# Lattice parameter a, elastic constant C44 and density of states near the Fermi level of crystals with the Heusler structure

We ran LDA calculations in SIESTA 5.4.2 on 17 crystals with the Heusler structure, and the table shows the resulting lattice parameter a, elastic constant C44 and density of states near the Fermi level.

| crystal | a (Å) | C44 (GPa) | DOS within 0.2 eV of the Fermi level (states/eV per atom) |
|---|---|---|---|
| Al2CoCu | 5.72 | 129 | 0.49 |
| LiAlCu2 | 5.73 | 100 | 0.26 |
| LiGa2Co | 5.73 | 111 | 0.51 |
| MgGaNi2 | 5.78 | 107 | 0.57 |
| Li2AuPd | 5.87 | 60 | 0.21 |
| MgNi2Sn | 6.04 | 98 | 0.48 |
| Li2AgGe | 6.06 | 63 | 0.27 |
| LiAlAu2 | 6.14 | 74 | 0.24 |
| Al2AuPd | 6.15 | 76 | 0.20 |
| Li2CdSi | 6.17 | 63 | 0.31 |
| LiAlAg2 | 6.18 | 74 | 0.26 |
| LiGa2Au | 6.25 | 42 | 0.26 |
| ZrZnAg2 | 6.42 | 77 | 0.33 |
| Li2CdPb | 6.62 | 43 | 0.30 |
| Li2MgPb | 6.66 | 46 | 0.23 |
| Li2InPb | 6.77 | 33 | 0.31 |
| NaLi2Pb | 6.83 | 29 | 0.40 |

The highest elastic constant C44 in the table belongs to Al2CoCu (129 GPa), and the lowest to NaLi2Pb (29 GPa). Sorting the table by lattice parameter a shows the elastic constant C44 mostly falling, so crystals with a larger lattice parameter a usually have a lower elastic constant C44. The tendency does not hold for ZrZnAg2 and Li2AuPd. Although the lattice parameter a of ZrZnAg2 is larger (6.42 Å against 5.87 Å), its elastic constant C44 is higher than that of Li2AuPd (77 GPa against 60 GPa).